Crystals of space group R3m: longitudinal speed of sound, minimum optical phonon frequency and Poisson's ratio

Listed here are 6 crystals of space group R3m with their longitudinal speed of sound, minimum optical phonon frequency and Poisson's ratio, all calculated at the Stillinger-Weber level using LAMMPS.

| crystal | longitudinal speed of sound (km/s) | min. optical phonon at Γ (cm⁻¹) | Poisson's ratio |
|---|---|---|---|
| Cd5Te4Se | 3.5 | 31 | 0.292 |
| Zn5Te4Se | 4.1 | 36 | 0.324 |
| Hg5Te4Se | 2.8 | 22 | 0.346 |
| Hg5Te4S | 2.9 | 22 | 0.350 |
| ZnHgS2 | 4.5 | 75 | 0.353 |
| Zn3Hg2S5 | 4.6 | 39 | 0.355 |

The longitudinal speed of sound generally follows the minimum optical phonon frequency: where one is higher, the other is usually higher. Compare ZnHgS2 and Zn3Hg2S5: 75 cm⁻¹ against 39 cm⁻¹ for the minimum optical phonon frequency, but 4.5 km/s against 4.6 km/s for the longitudinal speed of sound, so the longitudinal speed of sound of ZnHgS2 is lower despite its higher minimum optical phonon frequency. The mean minimum optical phonon frequency is 50 cm⁻¹ for the 3 crystals that contain zinc and 25 cm⁻¹ for the others.